**Calculated band gap and mean nearest-neighbour distance for crystals that contain potassium**

The table lists 11 crystals that contain potassium. For each, it gives the band gap and mean nearest-neighbour distance. All values were calculated with revPBE+D3(BJ) in CP2K.

| crystal | band gap (eV) | mean nearest-neighbour distance (Å) |
|---|---|---|
| KNO2 (Cm) | 2.522 | 1.668 |
| KCaCO3F (P-6m2) | 4.702 | 1.783 |
| KSrCO3F (P-6m2) | 4.413 | 1.847 |
| RbKAl2Ge2O8 (P3) | 3.926 | 1.929 |
| RbKO (P4/nmm) | 1.536 | 2.589 |
| K2InAgCl6 (Fm-3m) | 0.939 | 2.773 |
| KH (rock salt) | 3.684 | 2.810 |
| K4ZnAsP (R3m) | 1.080 | 2.859 |
| K5CuSe3 (P-62m) | 0.840 | 2.877 |
| K5NaSe3 (P-62m) | 1.284 | 3.069 |
| K3Bi (Fm-3m) | 0.533 | 3.697 |

- There is an inverse trend here. Where the band gap is larger, the mean nearest-neighbour distance is mostly smaller.
- Not every pair fits. KSrCO3F has the larger band gap, 4.413 eV compared with 2.522 eV for KNO2. Its mean nearest-neighbour distance, 1.847 Å, is larger than the 1.668 Å of KNO2.
- KH and RbKO likewise go against the tendency. The band gap of KH is 3.684 eV, and that of RbKO is 1.536 eV. The larger band gap belongs to KH. Even so, KH has the larger mean nearest-neighbour distance. Its value is 2.810 Å, compared with 2.589 Å for RbKO.
- Split the table into two groups. The 5 crystals that contain oxygen have a mean band gap of 3.420 eV. The rest average 1.393 eV.
- The top value of the band gap belongs to KCaCO3F: 4.702 eV. The bottom value belongs to K3Bi: 0.533 eV.

Keep in mind that revPBE+D3(BJ) usually gives band gaps that are too small compared with measurement.